We report here the gap between filled and empty levels, substitution energy and distance to the site's neighbours of 10 gallium-doped crystals that contain arsenic, as calculated at the PBEsol level in VASP.

```json
[
  {"crystal": "In2AsP", "crystal structure": "R3m", "defect": "Ga-doped, cell of 28 atoms", "gap between filled and empty levels (eV)": 0.08, "substitution energy (eV)": -0.29, "mean distance to neighbours (Å)": 2.438},
  {"crystal": "In3SbAs2", "crystal structure": "Cm", "defect": "Ga-doped, cell of 24 atoms", "gap between filled and empty levels (eV)": 0.02, "substitution energy (eV)": -0.12, "mean distance to neighbours (Å)": 2.577},
  {"crystal": "AlInAsP", "crystal structure": "P3m1", "defect": "Ga-doped, cell of 36 atoms", "gap between filled and empty levels (eV)": 0.68, "substitution energy (eV)": 0.32, "mean distance to neighbours (Å)": 2.455},
  {"crystal": "Al2AsP", "crystal structure": "R3m", "defect": "Ga-doped, cell of 28 atoms", "gap between filled and empty levels (eV)": 1.27, "substitution energy (eV)": 0.35, "mean distance to neighbours (Å)": 2.407},
  {"crystal": "AlCdAsSe", "crystal structure": "R3m", "defect": "Ga-doped, cell of 28 atoms", "gap between filled and empty levels (eV)": 0.92, "substitution energy (eV)": 0.37, "mean distance to neighbours (Å)": 2.475},
  {"crystal": "ZnSiAsP", "crystal structure": "Cc", "defect": "Ga-doped, cell of 32 atoms", "gap between filled and empty levels (eV)": 0.00, "substitution energy (eV)": 0.40, "mean distance to neighbours (Å)": 2.380},
  {"crystal": "SnAsSe3", "crystal structure": "–", "defect": "Ga-doped, sheet, cell of 30 atoms", "gap between filled and empty levels (eV)": 0.00, "substitution energy (eV)": 0.46, "mean distance to neighbours (Å)": 2.736},
  {"crystal": "Mg2HfSiAs4", "crystal structure": "I-4", "defect": "Ga-doped, cell of 32 atoms", "gap between filled and empty levels (eV)": 0.00, "substitution energy (eV)": 0.67, "mean distance to neighbours (Å)": 2.454},
  {"crystal": "ZnBeSi2As4", "crystal structure": "I-4", "defect": "Ga-doped, cell of 32 atoms", "gap between filled and empty levels (eV)": 0.00, "substitution energy (eV)": 0.69, "mean distance to neighbours (Å)": 2.446},
  {"crystal": "KMgAs", "crystal structure": "P6_3mc", "defect": "Ga-doped, cell of 24 atoms", "gap between filled and empty levels (eV)": 0.00, "substitution energy (eV)": 0.80, "mean distance to neighbours (Å)": 2.532}
]
```

In general, the substitution energy tends to be lower where the gap between filled and empty levels is larger. The comparison of Ga-doped Al2AsP with Ga-doped In2AsP runs counter to this trend. Although Ga-doped Al2AsP has the larger gap between filled and empty levels of the two (1.27 eV against 0.08 eV), its substitution energy is higher (0.35 eV against -0.29 eV). A further exception is Ga-doped AlCdAsSe: its gap between filled and empty levels of 0.92 eV is larger than that of Ga-doped In3SbAs2 (0.02 eV), yet its substitution energy, 0.37 eV, is higher than the -0.12 eV found for Ga-doped In3SbAs2.